### Crystals that contain indium: volume per atom and density

The volume per atom and density below were calculated for 17 crystals that contain indium with BEEF-vdW, using VASP.

```
crystal	volume per atom (Å³)	density (g/cm³)
AlGaIn2Te4 (I-42m)	32.82	5.292
InAs (wurtzite)	30.26	5.206
La2InSi (Amm2)	29.62	5.897
AlIn4As5 (R3m)	28.84	4.957
GaInAs2 (P3m1)	27.20	5.104
GaInAs2 (P-4m2)	27.12	5.120
InBSb2 (P3m1)	27.06	5.664
InP (zinc blende)	26.74	4.526
InCuSe2 (P-4m2)	26.11	5.347
AlIn4P5 (R3m)	25.46	4.182
In5SbP2N2 (R3m)	24.10	5.414
GaInP2 (P3m1)	23.85	4.290
GaInP2 (P-4m2)	23.74	4.310
In2AsP (P4/mmm)	23.06	6.040
InBAsP (R3m)	19.26	4.990
InN (wurtzite)	16.32	6.554
V2GaInO8 (P2)	10.86	5.282
```

Sorting by density leaves the volume per atom without a clear pattern. The density follows from the mean atomic mass over the volume per atom, times 1.6605 to convert from u/Å³ to g/cm³.

Volume per atom ranges from 10.86 Å³ for V2GaInO8 to 32.82 Å³ for AlGaIn2Te4. Mean volume per atom: 29.04 Å³ for the 3 crystals that contain aluminium, 23.95 Å³ for the rest. With almost equal densities, 5.347 g/cm³ and 5.282 g/cm³, InCuSe2 and V2GaInO8 still differ clearly in volume per atom: 26.11 Å³ against 10.86 Å³.